### Density of states near the Fermi level and net spin moment per atom for a set of crystals that contain cobalt

The table lists the density of states near the Fermi level and net spin moment per atom of 19 crystals that contain cobalt, calculated with LDA in GPAW. All structures used here had previously been relaxed with PBEsol. The mean atomic mass given in the table is obtained from the formula, not from the calculations.

| crystal | DOS within 0.2 eV of the Fermi level (states/eV per atom) | mean atomic mass (u) | net moment per atom (μB) |
|---|---|---|---|
| NbCo2Pt (P4/mmm) | 0.7 | 101.46 | 0.14 |
| Co3IrSi4 (Pm) | 0.5 | 60.17 | 0.01 |
| Fe3Co3Pd (R3) | 1.0 | 64.39 | 1.82 |
| MnCo2NiB4 (Pm) | 0.5 | 34.34 | 0.06 |
| Co3Pt2 (C2/m) | 1.0 | 113.39 | 1.16 |
| Co2Ni (CdI2 type) | 1.0 | 58.85 | 1.25 |
| HfCoIrSi2 (Cmme) | 0.5 | 97.16 | 0.03 |
| MnCo (CsCl type) | 1.0 | 56.94 | 1.96 |
| Ti3Co3SiGe2 (P-62m) | 0.8 | 54.86 | 0.00 |
| FeCoPt (I4mm) | 1.3 | 103.29 | 1.51 |
| Fe2Co3Cu3 (P-4m2) | 0.7 | 59.89 | 1.21 |
| CoNiCu2 (P3m1) | 0.9 | 61.18 | 0.51 |
| Al4CoNiPt2 (I4mm) | 0.5 | 76.96 | 0.00 |
| FeCo2Pd (P4/mmm) | 0.9 | 70.03 | 1.56 |
| FeCo2Pt (Pmm2) | 1.0 | 92.20 | 1.52 |
| CoRuSi2 (P2_1) | 0.8 | 54.04 | 0.00 |
| Co3Ni2 (C2/m) | 1.0 | 58.84 | 1.21 |
| MnCoPt2B2 (Cm) | 0.8 | 87.61 | 0.59 |
| Co3Pd3Si2Ge (Pm) | 0.9 | 69.43 | 0.16 |

A higher density of states near the Fermi level usually goes together with a larger net spin moment per atom in this table. One exception is Co3Pt2. Its density of states near the Fermi level is higher than that of FeCo2Pd (1.0 states/eV per atom against 0.9 states/eV per atom), but its net spin moment per atom, 1.16 μB, is smaller than that of FeCo2Pd, 1.56 μB. The calculations say nothing about whether all of these crystals can be made, and some of them exist only on paper.